For 10 crystals of space group R3m that contain nitrogen, the table gives the band gaps. These are calculated values, obtained with WC in Quantum ESPRESSO. The geometries used here come from an earlier relaxation with r2SCAN, not with the method that produced the tabulated values. The mean atomic mass is not a calculated result. It follows directly from the chemical formula.

```
crystal     mean atomic mass (u)  band gap (eV)
AlBN2                         16           3.10
KNO3                          20           3.05
YSc2In2N5                     48           1.14
YSc2Ga2N5                     39           0.77
YSc2Al2N5                     30           0.26
ZrHf2CN                       95           0.00
Zr2Ti2CN3                     42           0.00
ZrTi2Ta2N5                    62           0.00
ZrTi2Nb2N5                    44           0.00
TiWCN                         64           0.00
```

In YSc2Al2N5 0.26 eV, YSc2Ga2N5 0.77 eV, YSc2In2N5 1.14 eV, a single element moves down its group from one entry to the next, and each step brings a rise in the band gap. The band gap mostly runs against the mean atomic mass. Crystals whose mean atomic mass is higher generally show a smaller band gap. There are exceptions, YSc2In2N5 among them. Its mean atomic mass (48 u) is higher than that of YSc2Al2N5 (30 u), while its band gap (1.14 eV) is larger than that of YSc2Al2N5 (0.26 eV). Among these crystals, 4 contain zirconium. Their mean band gap is 0.00 eV, while the rest have a mean band gap of 1.39 eV. Expect measured band gaps to be somewhat larger, since WC usually gives smaller ones.